# Distance to the site's neighbours and maximum gap near the Fermi level computed for a set of point defects in crystals that contain oxygen

The values of distance to the site's neighbours and maximum gap near the Fermi level shown here for 6 point defects in crystals that contain oxygen were obtained from calculations with CAM-B3LYP, run in the unnamed code.

| crystal | crystal structure | defect | mean distance to neighbours (Å) | max. gap near the Fermi level (eV) |
|---|---|---|---|---|
| Bi2SeO2 | I4/mmm | 10% In | 2.30 | 3.88 |
| KNbO3 | P4mm | S-doped, cell of 40 atoms | 2.34 | 4.94 |
| Ta2O5 | Cmmm | Cr-doped, cell of 28 atoms | 1.87 | 5.67 |
| HfO2 | P4_2/nmc | 25% W | 2.02 | 6.08 |
| GeO2 | P4_12_12 | Se-doped, cell of 24 atoms | 1.82 | 7.36 |
| Nb2O5 | C2/c | Sb-doped, cell of 42 atoms | 1.98 | 7.38 |

The maximum gap near the Fermi level ranges from 3.88 eV for Bi2SeO2 with 10% In to 7.38 eV for Sb-doped Nb2O5. There is a general tendency for a larger distance to the site's neighbours to go with a smaller maximum gap near the Fermi level. A departure from this pattern is seen for S-doped KNbO3 and Bi2SeO2 with 10% In. Their distances to the site's neighbours are 2.34 Å and 2.30 Å, so S-doped KNbO3 has the larger distance to the site's neighbours, but the maximum gaps near the Fermi level are 4.94 eV and 3.88 eV, so the maximum gap near the Fermi level of S-doped KNbO3 is larger.